Each row of the table is one of 8 germanium-doped crystals. The columns hold change in volume per atom, distance to the site's neighbours and maximum gap near the Fermi level. These were obtained from calculations with PBE in GPAW.

| crystal | crystal structure | defect | change in volume (%) | mean distance to neighbours (Å) | max. gap near the Fermi level (eV) |
|---|---|---|---|---|---|
| Al4SbAs2P | P3m1 | Ge-doped, cell of 32 atoms | 0.7 | 2.4606 | 0.68 |
| AgGaS2 | I-42d | Ge-doped, cell of 32 atoms | 1.0 | 2.4201 | 0.46 |
| Al2AsP | P3m1 | Ge-doped, +1.2% biaxial strain in the (0001) plane, cell of 36 atoms | 0.5 | 2.4768 | 1.61 |
| AlGa2As3 | I-4m2 | Ge-doped, cell of 30 atoms | 1.3 | 2.5314 | 0.35 |
| Ga3AlAs4 | Amm2 | Ge-doped, cell of 32 atoms | 1.1 | 2.5484 | 0.21 |
| Al5AsP4 | I-4 | Ge-doped, cell of 40 atoms | 0.3 | 2.4703 | 1.39 |
| ScAlN2 | R-3m | Ge-doped, cell of 28 atoms | 0.2 | 2.0822 | 0.93 |
| Zr2Fe2AsI | R3m | Ge-doped, cell of 24 atoms | 0.4 | 2.7821 | 0.56 |

Crystals with a larger maximum gap near the Fermi level mostly have a smaller change in volume per atom. The tendency does not hold for every pair. For Ge-doped Al2AsP, the maximum gap near the Fermi level is larger than for Ge-doped ScAlN2 (1.61 eV and 0.93 eV), but the change in volume per atom is larger (0.5 % and 0.2 %). The mean maximum gap near the Fermi level is 1.23 eV for the 3 crystals that contain phosphorus and 0.50 eV for all others.